# Computed volume per atom, formation energy and band gap for crystals that contain germanium

Using the unnamed code and r2SCAN, we obtained the volume per atom, formation energy and band gap of 10 crystals that contain germanium, listed in the table that follows.

```
crystal                    volume per atom (Å³)  formation energy (eV/atom)  band gap (eV)
ScGaSiGeO7 (P1)                            11.3                     −2.6512            4.6
MgGeN2 (I-42d)                             11.7                     −0.7072            3.2
Sr2SiGeO6 (Fm-3m)                          10.4                     −2.7195            2.1
HfGeO3 (cubic perovskite)                  13.6                     −2.2157            1.8
SiGe4Sn3C8 (Fmm2)                          13.1                      0.4325            1.7
Si7GeSn2 (Cm)                              23.0                      0.0888            0.5
MgGeSe3 (R-3)                              22.5                     −0.5888            0.2
SrGeS3 (R32)                               23.9                     −0.8957            0.2
Zr3Ti3SiGe2 (P-62m)                        17.9                     −0.8604            0.0
WMoGe (P3m1)                               15.6                      0.4028            0.0
```

The 3 crystals that contain oxygen have a mean band gap of 2.8 eV, compared with 0.8 eV for the rest. The volume per atom and the band gap largely run against each other here: a larger volume per atom usually comes with a smaller band gap. The trend does not hold for Si7GeSn2 and WMoGe. Although the volume per atom of Si7GeSn2 is larger (23.0 Å³ versus 15.6 Å³), its band gap (0.5 eV) is larger than that of WMoGe (0.0 eV). SrGeS3 and Zr3Ti3SiGe2 form a further exception. At 23.9 Å³, SrGeS3 has a larger volume per atom than Zr3Ti3SiGe2, which reaches 17.9 Å³. Its band gap, however, is larger than that of Zr3Ti3SiGe2, with 0.2 eV against 0.0 eV.

Whether all of these crystals can actually be made is not something these calculations can answer, and some of them are purely hypothetical.